We calculated band gap, density of states near the Fermi level and volume per atom for 10 crystals that contain sodium with PBEsol, running VASP. The values follow.

| crystal | structure | band gap (eV) | DOS within 0.2 eV of the Fermi level (states/eV per atom) | volume per atom (Å³) |
|---|---|---|---|---|
| NaAgB2C2 | P-3m1 | 0.000 | 0.105 | 9.59 |
| Na2TiMoO6 | P4/mmm | 0.000 | 0.082 | 11.43 |
| NaPt3B | P6/mmm | 0.000 | 0.297 | 14.58 |
| NaIrSi3 | I4mm | 0.000 | 0.359 | 16.67 |
| NaAg4P2 | R-3m | 0.000 | 0.280 | 18.51 |
| NaSi | CsCl type | 0.000 | 0.401 | 19.52 |
| NaTiSe2 | R-3m | 0.000 | 0.570 | 20.28 |
| NaAsTe2 | P4/mbm | 0.000 | 0.739 | 26.52 |
| Na2Mg2GeSe | Pmm2 | 0.000 | 0.247 | 26.78 |
| Na2AlTlCl6 | P4/mmm | 0.000 | 0.069 | 29.94 |

Volume per atom ranges from 9.59 Å³ for NaAgB2C2 to 29.94 Å³ for Na2AlTlCl6. The table shows no clear tendency connecting density of states near the Fermi level with volume per atom.